## Minimum direct gaps for a set of crystals that contain lead

This table contains minimum direct gaps of 19 crystals that contain lead. The values come from SCAN calculations run in VASP. The crystal structures were relaxed with PBE beforehand. The mean atomic mass is not a calculated result. It follows from the chemical formula.

| crystal | minimum direct gap (eV) | mean atomic mass (u) |
|---|---|---|
| PbClF (P4/nmm) | 3.7 | 87 |
| PbTiO3 (P4mm) | 3.2 | 61 |
| TiSnPb2O6 (R3m) | 2.9 | 68 |
| ZrHfPb2O6 (I4mm) | 2.9 | 78 |
| PbTiO3 (I4/m) | 2.7 | 61 |
| PbIF (P4/nmm) | 2.6 | 118 |
| TiSnPb2O6 (I4/m) | 2.6 | 68 |
| Ti2SnPb3O9 (Cm) | 2.5 | 65 |
| CaTi2PbO6 (I-42m) | 2.3 | 44 |
| ZnPbS2 (P3m1) | 1.8 | 84 |
| MgCd2PbO4 (Amm2) | 1.8 | 65 |
| ZnPb2S3 (I4/mmm) | 1.3 | 96 |
| SiGe2PbO8 (P2) | 1.2 | 42 |
| Ba2TiPbO6 (P4/mmm) | 1.1 | 63 |
| Cu2PbO2 (C2/c) | 0.9 | 73 |
| Pb2TeSe (R-3m) | 0.8 | 155 |
| ZrPbTe3 (P4mm) | 0.7 | 136 |
| CeAl2PbO6 (R32) | 0.5 | 50 |
| Sn4PbTe5 (I4/mmm) | 0.2 | 132 |

Minimum direct gap and mean atomic mass show no consistent connection in these data. The minimum direct gap ranges from 0.2 eV for Sn4PbTe5 to 3.7 eV for PbClF.